## Table of distance to the site's neighbours and change in volume per atom for point defects in crystals that contain tin

Calculations with PBE in CP2K give the distance to the site's neighbours and change in volume per atom of the 13 point defects in crystals that contain tin listed below.

```
crystal      crystal structure                                                                defect  mean distance to neighbours (Å)  change in volume (%)
Si4Ge3Sn2C3               P3m1                                                               16.7% N                           1.8283                   0.9
ZnCdSnO4                Pmc2_1                                                               12.5% N                           2.1807                   2.2
Si3Ge2SnC2                 R3m                                                               12.5% P                           2.4838                   3.7
Si2Ge3Sn5                   Cm                                                              16.7% Al                           2.6011                   0.0
PtSn3P2                     P1                                                                25% Ge                           2.6374                   1.9
Cd2Ni3Sn2                 C2/m                                                                25% In                           2.7181                  −0.3
Si3GeSn4                    Pm                                                                25% Sb                           2.7735                   1.7
Ge2SnTeSe2                P3m1                                                                 25% P                           2.8175                  −4.4
Sn3Te2Se                 P-3m1  P-doped, −0.75% biaxial strain in the (0001) plane, cell of 24 atoms                           2.9149                  −0.7
SnPb4Se5                  R-3m                                                                25% Sb                           2.9830                  −1.7
Sn                    I4_1/amd                                                              3.12% Al                           2.9898                  −1.0
SnPb3Te3Se              P4/mmm                                             P-doped, cell of 32 atoms                           3.0122                  −1.1
Zr10AlGaSn6              P-31m                                                                10% Hf                           3.0536                  −0.3
```

- The largest distance to the site's neighbours belongs to Zr10AlGaSn6 with 10% Hf (3.0536 Å), the smallest distance to the site's neighbours to Si4Ge3Sn2C3 with 16.7% N (1.8283 Å).
- There is a tendency for the distance to the site's neighbours to be smaller in crystals whose change in volume per atom is larger.
- Compare Zr10AlGaSn6 with 10% Hf with Ge2SnTeSe2 with 25% P: a larger change in volume per atom for Zr10AlGaSn6 with 10% Hf (−0.3 % against −4.4 %) comes with a larger distance to the site's neighbours (3.0536 Å against 2.8175 Å).
- A mean distance to the site's neighbours of 2.4217 Å holds for the 4 crystals that contain silicon, against 2.8119 Å for the rest.